## Results for point defects in crystals that contain silicon: density of states near the Fermi level and distance to the site's neighbours

Calculated with LAK in VASP 6.6.1, the density of states near the Fermi level and distance to the site's neighbours of 14 point defects in crystals that contain silicon are collected in the table below.

```
crystal      crystal structure                                           defect  DOS within 0.4 eV of the Fermi level (states/eV per atom)  mean distance to neighbours (Å)
Si5Ge2C3                 I-4m2                                          16.7% N                                                       0.12                            1.990
Ti2TaSiC2                P-6m2                                            25% W                                                       0.38                            2.202
CoNiSi4                   Pmmn                       Mn-doped, cell of 24 atoms                                                       0.28                            2.321
Ti3Co3SiGe2                P-6                                         16.7% As                                                       0.69                            2.550
Si6SnC                     R3m                       Bi-doped, cell of 32 atoms                                                       0.12                            2.578
Ru2SiGe                 P4/mmm                                           25% As                                                       0.22                            2.600
LaRu2Si2                I4/mmm                                           25% Sb                                                       0.45                            2.602
Si4GeSn3                 P-43m                                           25% Ga                                                       0.33                            2.641
PdPtSi2                 Pmn2_1                                           25% Ga                                                       0.24                            2.664
W3MoSi5Ge3                  Cm                                         16.7% Zn                                                       0.24                            2.673
PdPt3Si3Ge                  Pm                                         16.7% Ga                                                       0.24                            2.714
Pd4Si3Ge                    Pm  16.7% Sb, −3% biaxial strain in the (010) plane                                                       0.28                            2.756
ZrTiSi4                   F222                                         16.7% Hf                                                       0.32                            2.763
Si2Ge3Sn                  P3m1                       Bi-doped, cell of 24 atoms                                                       0.12                            2.793
```

For the rest of the table the mean density of states near the Fermi level is 0.24 states/eV per atom, compared with 0.46 states/eV per atom for the 3 crystals that contain titanium. The distance to the site's neighbours does not follow the density of states near the Fermi level in any clear way here.